13 yttrium-doped crystals that contain oxygen are listed below with their change in volume per atom and maximum gap near the Fermi level. All values were calculated with r2SCAN in VASP 6.6.1.

```
crystal,crystal structure,defect,change in volume (%),max. gap near the Fermi level (eV)
HfO2,P2_1/c,"Y-doped, cell of 24 atoms",2.826,4.467
La2TaNbO8,P2,"Y-doped, cell of 24 atoms",-2.738,3.978
NaScSe2O6,Pnma,"Y-doped, cell of 40 atoms",2.680,4.323
ThSiO4,I4_1/amd,"Y-doped, cell of 48 atoms",-0.925,5.665
SrSiO3,cubic perovskite,"Y-doped, cell of 40 atoms",1.675,3.528
MgO,rock salt,"Y-doped, cell of 54 atoms",4.322,5.370
La2O3,P-3m1,"Y-doped, cell of 30 atoms",-1.468,4.276
Sc2Si2O7,C2/m,"Y-doped, cell of 33 atoms",1.482,5.056
KLaO2,R-3m,"Y-doped, cell of 28 atoms",-1.959,4.261
ScTaO4,P2/c,"Y-doped, cell of 24 atoms",2.313,4.640
BaO2,I4/mmm,"Y-doped, cell of 24 atoms",-1.422,1.759
Zn3CdO4,Pm,"Y-doped, cell of 32 atoms",3.301,0.894
Zr3TiO8,I-42m,"Y-doped, cell of 24 atoms",2.230,3.662
```

For Y-doped ThSiO4 the maximum gap near the Fermi level is 5.665 eV, the largest maximum gap near the Fermi level listed. For Y-doped Zn3CdO4 it is 0.894 eV, the smallest maximum gap near the Fermi level listed. The change in volume per atom and the maximum gap near the Fermi level show no consistent connection here.